The following table reports calculated elastic constant C13 and elastic constant C33 for 12 crystals of space group R3m, obtained with MACE-MPA-0+D3(BJ) in MACE.

\begin{tabular}{lrr}
\hline
crystal & C13 (GPa) & C33 (GPa) \\
\hline
Ga5AsP4 & 47.86 & 152 \\
MgZn4O5 & 90.15 & 223 \\
Ga5SbAs2P2 & 44.31 & 141 \\
SbAsTeSe2 & 33.26 & 44 \\
Mg5Zn3Se8 & 45.37 & 131 \\
ZnSiO3 & 25.68 & 65 \\
MnZnPCl & 0.25 & 52 \\
Zn4TeSe3 & 36.31 & 108 \\
GePbAsP & 6.63 & 54 \\
Zn2Be3Cd2Te7 & 34.42 & 110 \\
NiIBr & 4.75 & 26 \\
Cd2PbI6 & 6.64 & 20 \\
\hline
\end{tabular}

With an elastic constant C33 of 223 GPa, MgZn4O5 stands at the upper end of the range, while Cd2PbI6, at 20 GPa, marks the lower end. The elastic constant C33 and the elastic constant C13 are positively correlated: where the elastic constant C33 is higher, the elastic constant C13 is usually higher too. For MnZnPCl and Cd2PbI6 the trend is reversed: MnZnPCl has the higher elastic constant C33 of the two (52 GPa against 20 GPa), while its elastic constant C13 is lower (0.25 GPa against 6.64 GPa).